## Calculated volume per atom, formation energy and isotopically pure lattice thermal conductivity at 300 K for crystals that contain cadmium

I ran r2SCAN calculations in the unnamed code for 9 crystals that contain cadmium. The table gives their volume per atom, formation energy and isotopically pure lattice thermal conductivity at 300 K.

```
crystal     structure  volume per atom (Å³)  formation energy (eV/atom)  lattice thermal conductivity at 300 K, single isotopes (W/(m K))
GaIn3Cd2O8       R-3m                13.248                      −1.723                                                                13
ZnCdO2           P3m1                13.912                      −1.352                                                                 6
CdGeP2          I-42d                22.460                      −0.171                                                                15
MgCd2SeS2        Imm2                25.571                      −1.060                                                                 8
Cd2GeSnAs4        I-4                26.792                      −0.177                                                                 8
GaCd2AgSe4      I-42m                26.837                      −0.651                                                                 2
InCd2AgSe4      I-42m                28.466                      −0.649                                                                 2
Cd4Te3Se        P-4m2                33.560                      −0.607                                                                 5
MgCdTe2         I-42d                34.493                      −0.812                                                                 5
```

Crystals with a larger volume per atom mostly have a lower isotopically pure lattice thermal conductivity at 300 K. It is a tendency, not a strict rule. Cd4Te3Se and GaCd2AgSe4 go against this. Cd4Te3Se has the larger volume per atom, 33.560 Å³ against 26.837 Å³. Yet its isotopically pure lattice thermal conductivity at 300 K is higher, 5 W/(m K) against 2 W/(m K).